## A table of layer spacing and mean nearest-neighbour distance for sheets that contain sulfur

What we had here were 15 sheets that contain sulfur, and for each of them we calculated the layer spacing and mean nearest-neighbour distance with PBE+D3(BJ), using VASP 6.6.1.

```
crystal,form,layer spacing (Å),mean nearest-neighbour distance (Å)
Sb2Te2S,3 layers,9.650,2.90
GaInS2,"parallel, S over a deeper S",7.868,2.45
As4Se3S3,2 layers,6.515,2.43
HfTeS,3 layers,6.253,2.65
MoSeS,"parallel, Se over a hollow",6.165,2.45
Mo2SeS3,2 layers,6.165,2.42
TaReS4,2 layers,6.055,2.40
Hf3TiSe7S,2 layers,6.027,2.55
Ni2TeS,4 layers,5.998,2.32
TaS2,"parallel, S over a hollow",5.980,2.47
TaInSe2S2,2 layers,5.867,2.52
NbSnSe2S2,2 layers,5.786,2.53
Hf3TiS8,3 layers,5.708,2.48
TiSnS4,3 layers,5.661,2.46
PtTeS,3 layers,5.449,2.55
```

For layer spacing, the range ran from 5.449 Å for PtTeS up to 9.650 Å for Sb2Te2S. The layer spacings and mean nearest-neighbour distances in the table did not line up in any clear way.